### Calculated lattice parameter a and density for crystals of space group P4/nmm that contain nitrogen

The following table covers 6 crystals of space group P4/nmm that contain nitrogen. It shows their calculated lattice parameter a and density, obtained with HSE06 in VASP. One column needs no calculation at all. The mean atomic mass comes straight from the chemical formula.

| crystal | mean atomic mass (u) | a (Å) | density (g/cm³) |
|---|---|---|---|
| HfPbN2 | 103.43 | 4.013 | 10.77 |
| ScInN2 | 46.95 | 3.234 | 6.52 |
| ScGaN2 | 35.67 | 3.135 | 5.66 |
| CaHfN2 | 61.65 | 3.916 | 6.56 |
| ScAlN2 | 24.99 | 3.074 | 4.17 |
| BaHfN2 | 85.96 | 4.107 | 8.06 |

The lattice parameter a is largest for BaHfN2 (4.107 Å) and smallest for ScAlN2 (3.074 Å). Most crystals with a larger lattice parameter a also have a higher density. This is a tendency, not a strict rule. BaHfN2 and HfPbN2 go against this tendency. BaHfN2 has the larger lattice parameter a of the two (4.107 Å and 4.013 Å), but its density of 8.06 g/cm³ is lower than that of HfPbN2, which is 10.77 g/cm³. For the lattice parameter a, a mean of 3.148 Å holds for the 3 crystals that contain scandium, and a mean of 4.012 Å for the others.